**Lattice parameter c, lattice parameter b and mean nearest-neighbour distance for crystals of space group Pmc2_1 that contain boron**

The table below gives calculated lattice parameter c, lattice parameter b and mean nearest-neighbour distance for 7 crystals of space group Pmc2_1 that contain boron, obtained with PET-MAD-S 1.6 as implemented in UPET. Unlike the other columns, the mean atomic mass comes straight from the composition and involves no calculation of the crystal.

| crystal | mean atomic mass (u) | c (Å) | b (Å) | mean nearest-neighbour distance (Å) |
|---|---|---|---|---|
| GaBP2 | 35.6 | 5.8184 | 6.19 | 2.08 |
| ScHfB2 | 61.3 | 6.5301 | 5.07 | 2.15 |
| ZrHfB2 | 72.8 | 6.5447 | 5.05 | 2.17 |
| HfTiB2 | 62.0 | 6.2718 | 4.81 | 2.12 |
| HfTiBC | 62.3 | 6.1344 | 4.78 | 2.05 |
| HfVB2 | 62.8 | 6.0648 | 4.69 | 2.08 |
| FeNiB2 | 34.0 | 5.3683 | 3.89 | 1.94 |

In most cases, the entries with a larger mean nearest-neighbour distance are also those with a larger lattice parameter c. GaBP2 and HfTiBC go against this tendency. The mean nearest-neighbour distance of GaBP2 is larger (2.08 Å compared with 2.05 Å), but its lattice parameter c, at 5.8184 Å, is smaller than the 6.1344 Å of HfTiBC. The largest lattice parameter c in the table belongs to ZrHfB2 (6.5447 Å), and the smallest to FeNiB2 (5.3683 Å).